For 10 crystals of two elements, the elastic constant C44 and longitudinal speed of sound were calculated in MACE with MACE-MPA-0. The results are tabulated here.

| crystal | structure | C44 (GPa) | longitudinal speed of sound (km/s) |
|---|---|---|---|
| Sn3N4 | I-43d | 65.5 | 5.101 |
| Zn2Pt | antifluorite | 15.4 | 3.411 |
| SnN | rock salt | 50.7 | 5.594 |
| GeO2 | P3_221 | 32.0 | 4.339 |
| FeRu7 | Fm-3m | 222.8 | 6.702 |
| Ta3Pd | Pm-3n | 56.0 | 4.425 |
| LaSn3 | Cu3Au type | 30.3 | 3.319 |
| AlSe | rock salt | 16.5 | 4.524 |
| MnW3 | Pm-3n | 61.5 | 3.681 |
| In3Te4 | Fd-3m | 14.5 | 2.986 |

A higher elastic constant C44 mostly goes with a higher longitudinal speed of sound in this table. Compare MnW3 and AlSe: elastic constant C44 61.5 GPa against 16.5 GPa, longitudinal speed of sound 3.681 km/s against 4.524 km/s. Despite the higher elastic constant C44, MnW3 has the lower longitudinal speed of sound.